What follows are the calculated volume per atom, density, degree of spin polarisation near the Fermi level and density of states near the Fermi level of 6 elemental crystals. The method was PBEsol, and the program was GPAW 26.7.0.

```
crystal  structure  volume per atom (Å³)  density (g/cm³)  degree of spin polarisation (%)  DOS within 0.2 eV of the Fermi level (states/eV per atom)
Co           Fd-3m                 11.09              8.8                               69                                                        1.2
Co          I4/mmm                 10.67              9.2                               78                                                        1.3
Co             bcc                 10.65              9.2                               80                                                        1.5
Co             fcc                 10.50              9.3                               73                                                        1.1
Ni             hcp                 10.45              9.3                               83                                                        2.0
Ni             fcc                 10.42              9.4                               79                                                        1.6
```

There is a clear tendency here. The density of states near the Fermi level is usually higher when the degree of spin polarisation near the Fermi level is higher. The tendency does not hold for Co (bcc) and Ni (fcc). Of the two, Co (bcc) has the higher degree of spin polarisation near the Fermi level, at 80 % compared with 79 %. But its density of states near the Fermi level of 1.5 states/eV per atom is lower than the 1.6 states/eV per atom of Ni (fcc).